The table lists the electron affinity, minimum direct gap and ionisation energy of 7 single layers. All values were calculated with BLYP in Quantum ESPRESSO 7.5. The crystal structures had been relaxed with PBE before these calculations.

```
crystal,electron affinity (eV),minimum direct gap (eV),ionisation energy (eV)
GeSnSe2S2,5.474,0.621,5.88
ZrPtSe4,4.718,0.679,4.96
ZrSnS4,6.079,0.792,6.37
Sn2Se3S,5.125,0.843,5.89
Sb2S3,4.916,1.157,5.73
PtSnSe4,4.431,1.218,5.29
Hf3TeS5,4.684,1.431,5.63
```

In most pairs of crystals, the one with the larger electron affinity also has the higher ionisation energy. GeSnSe2S2 does not fit this pattern when set beside Sn2Se3S. Its electron affinity is larger, 5.474 eV against 5.125 eV. Its ionisation energy is lower, 5.88 eV against 5.89 eV.

The mean electron affinity is 5.277 eV for the 4 crystals that contain tin. For the rest it is 4.773 eV. No crystal in the table exceeds the electron affinity of ZrSnS4, which is 6.079 eV. None falls below that of PtSnSe4, which is 4.431 eV.